Below are 8 crystals of space group Cm that contain gold with their density, volume per atom and lattice parameter c, each calculated in SevenNet using SevenNet-0.

```
crystal      density (g/cm³)  volume per atom (Å³)  c (Å)
Al5Cu3AgAu             6.760                15.484  7.492
TiAu4Pt4              18.044                16.524  8.613
Sc2Nb2AgAu             8.249                19.479  6.069
Sc2Ta2AgAu            10.619                19.720  6.124
La2Al6AuPt             6.636                20.812  8.792
In5Ag4Au3             10.494                21.052  9.595
Au2HgSiTe3S            7.378                29.188  7.409
K4AgAuBiSb             4.629                35.510  6.466
```

Of all entries, In5Ag4Au3 has the largest lattice parameter c, 9.595 Å, and Sc2Nb2AgAu the smallest, 6.069 Å. Sorted by lattice parameter c, the crystals show no clear pattern in volume per atom. The volume per atom of Al5Cu3AgAu, 15.484 Å³, differs clearly from that of Au2HgSiTe3S, 29.188 Å³, although their lattice parameters c are close (7.492 Å and 7.409 Å). Of the crystals listed, 5 contain silver. Their mean lattice parameter c is 7.149 Å, that of the others 8.271 Å.